**Calculated effective electron mass and effective hole mass of crystals that contain selenium**

We calculated the effective electron mass and effective hole mass of 6 crystals that contain selenium with SCAN, using VASP, and collect the results in the table below. The structures entering the calculations were taken from an earlier relaxation with r2SCAN+rVV10. The column for the mean atomic mass contains values derived from the chemical formulae, not from the calculations.

| crystal | electron mass (mₑ) | hole mass (mₑ) | mean atomic mass (u) |
|---|---|---|---|
| Sc2Se3 (Pnma) | 0.55 | 0.54 | 65.37 |
| WMoSe4 (P-6m2) | 0.55 | 0.91 | 99.28 |
| W3Te4Se2 (P3m1) | 0.40 | 0.60 | 135.54 |
| Ge2TeSe (Pmn2_1) | 0.32 | 0.21 | 87.96 |
| Ge4TeSe3 (Pm) | 0.29 | 0.37 | 81.88 |
| Ge8Te3Se4S (Pm) | 0.26 | 0.44 | 81.99 |

- A mean effective electron mass of 0.29 mₑ is found for the 3 crystals that contain germanium, and one of 0.50 mₑ for all others.
- In general, the effective hole mass increases with the effective electron mass, so that a larger effective electron mass mostly goes along with a larger effective hole mass.
- This trend is not without exceptions. Ge2TeSe has a larger effective electron mass than Ge8Te3Se4S (0.32 mₑ against 0.26 mₑ), yet its effective hole mass is smaller (0.21 mₑ against 0.44 mₑ).